Listed are 13 crystals of space group Cm with their Young's modulus and bulk modulus, all calculated with PET-OMAD-S as implemented in UPET 0.3.1.

| crystal | Young's modulus (GPa) | bulk modulus (GPa) |
|---|---|---|
| Zn4TeSe3 | 68.1 | 58.05 |
| ScIn5N6 | 126.6 | 132.43 |
| Al2Ga2InSb5 | 64.3 | 47.87 |
| Ga3In3Sb4As2 | 58.8 | 47.35 |
| AlBN2 | 406.9 | 255.24 |
| Li3V3SeS5 | 108.2 | 71.86 |
| Al2Ga2P3N | 111.6 | 81.02 |
| Ba3Pd6Sb2AsP3 | 68.4 | 57.48 |
| Al2Ga3Sb4As | 73.0 | 51.60 |
| Mo3Si5Ge | 363.4 | 196.26 |
| Nb4C4N | 407.7 | 238.60 |
| Si2Ge3Sn | 85.4 | 65.27 |
| Si3GeSn3 | 69.5 | 58.60 |

- Among these crystals, the highest Young's modulus belongs to Nb4C4N and the lowest Young's modulus to Ga3In3Sb4As2.
- Crystals with a higher bulk modulus mostly have a higher Young's modulus as well, though not without exception.
- Zn4TeSe3 and Al2Ga3Sb4As go against this tendency: Zn4TeSe3 has the higher bulk modulus (58.05 GPa against 51.60 GPa), yet its Young's modulus is lower (68.1 GPa against 73.0 GPa).
- Averaged over the 4 crystals that contain nitrogen, the Young's modulus is 263.2 GPa, compared with 106.6 GPa for the rest.